**Crystals of four elements: minimum direct gaps**

We now look at 14 crystals of four elements. Their minimum direct gaps, as given below, come from HSE06 calculations carried out in VASP. All structures had first been relaxed with PBEsol, and the calculations were then done on those structures. The mean atomic mass is simply worked out from the formula, so it is not a result of the calculations.

| crystal | structure | minimum direct gap (eV) | mean atomic mass (u) |
|---|---|---|---|
| ZrCdAu6Se6 | R3 | 1.368 | 133 |
| InAuAsCl | R3m | 0.921 | 106 |
| AlGa2Sb2As | Imm2 | 1.030 | 81 |
| Zn2Cd4Se3S3 | P3m1 | 1.812 | 76 |
| La4SeSO4 | P2/m | 4.037 | 73 |
| GaInAsP | Pmm2 | 1.157 | 73 |
| Ba2ZrSnO6 | Fm-3m | 5.931 | 58 |
| LuAl2BiO6 | P4/mmm | 4.061 | 53 |
| Y2ScInN4 | R-3m | 2.571 | 49 |
| NaLiTa2O6 | R3 | 6.185 | 49 |
| ZrTiSn2O6 | Pmm2 | 2.660 | 47 |
| HfSiGeO6 | P2 | 6.329 | 42 |
| SrCaTi2O6 | Fm-3m | 3.374 | 32 |
| ScAl2InO6 | Imm2 | 4.124 | 31 |

There is a general tendency for the minimum direct gap to be smaller in crystals whose mean atomic mass is higher. An exception appears with Ba2ZrSnO6 and ZrTiSn2O6. The minimum direct gap of Ba2ZrSnO6 is larger (5.931 eV, against 2.660 eV for ZrTiSn2O6), even though Ba2ZrSnO6 has the higher mean atomic mass (58 u, against 47 u). For the minimum direct gap, the two extremes are HfSiGeO6, at 6.329 eV, and InAuAsCl, at 0.921 eV.